**Table of work function and maximum atomic spin moment for single layers**

For 7 single layers, work function and maximum atomic spin moment were computed with PBE, using CP2K, and are collected below. The geometries used here come from an earlier relaxation with PBEsol.

```
crystal    work function (eV)  max. spin moment of an atom (μB)
VSnSeS3                   5.7                             1.095
IrRuCl6                   5.7                             0.695
VSnSe2S2                  5.6                             1.238
CrNiO4                    7.4                             2.050
VBiSb2Br2                 5.2                             1.896
HfVSe4                    5.5                             1.522
VSnS4                     6.1                             1.048
```

For this set, work function shows no obvious dependence on maximum atomic spin moment. Those that contain sulfur, 3 in number, average a maximum atomic spin moment of 1.127 μB. For the other crystals the mean is 1.541 μB. Looking down the maximum atomic spin moment column, the values run from 0.695 μB for IrRuCl6 to 2.050 μB for CrNiO4.